Below are the outward shift of the neighbours, maximum shift of a host atom and defect formation energy of 12 point defects in crystals that contain silicon. None of these values is measured: each was calculated with PET-OMat-S+D3(BJ), using UPET 0.3.1.

```
crystal    crystal structure                                      defect  mean outward shift of neighbours (Å)  max. shift of a host atom (Å)  defect formation energy (eV)
V6PtSi                  Pm-3                Si vacancy, cell of 31 atoms                                 0.022                            0.0                          5.21
CrSiTe3                    –  Si-on-Cr antisite, sheet, cell of 30 atoms                                 0.019                            0.0                          0.90
CoSi                   P2_13                Co vacancy, cell of 31 atoms                                -0.036                            0.1                          1.85
MgSiP2                 I-42d                 P vacancy, cell of 31 atoms                                -0.171                            0.3                          2.72
Si4PbC5                  R3m  Si vacancy (site 2 of 4), cell of 29 atoms                                 0.264                            0.3                          7.04
Si7SnC8                   Pm   C vacancy (site 6 of 8), cell of 31 atoms                                 0.020                            0.1                          3.65
Si4SnC5                 P3m1  Si vacancy (site 3 of 4), cell of 29 atoms                                 0.301                            0.4                          7.24
MgZnSi2N4                 Pc  Si vacancy (site 1 of 2), cell of 31 atoms                                 0.221                            0.3                         11.66
MgSiN2                Pna2_1   N vacancy (site 1 of 2), cell of 31 atoms                                 0.039                            0.1                          4.82
Si5GeN8                  I-4  Si vacancy (site 1 of 2), cell of 27 atoms                                 0.113                            0.2                         10.51
ZnAl6SiN8                 Pm  Al vacancy (site 1 of 4), cell of 31 atoms                                 0.175                            0.2                          9.47
RuSi                   P2_13         Si-on-Ru antisite, cell of 32 atoms                                 0.003                            0.2                          0.10
```

The highest defect formation energy here is that of the Si vacancy in MgZnSi2N4, 11.66 eV, and the lowest is found for the Si-on-Ru antisite in RuSi, 0.10 eV. On the whole, the outward shift of the neighbours is larger where the defect formation energy is higher. The Si vacancy in Si5GeN8 and the Si vacancy in Si4PbC5 go against this tendency. The defect formation energy is higher for the Si vacancy in Si5GeN8 (10.51 eV) than for the Si vacancy in Si4PbC5 (7.04 eV), whereas the outward shift of the neighbours of the Si vacancy in Si5GeN8, 0.113 Å, is smaller than that of the Si vacancy in Si4PbC5, 0.264 Å. The 4 crystals that contain nitrogen have a mean defect formation energy of 9.12 eV, compared with 3.59 eV for the others. Only neutral defects are included, and the energies assume that atoms are exchanged with the pure elements.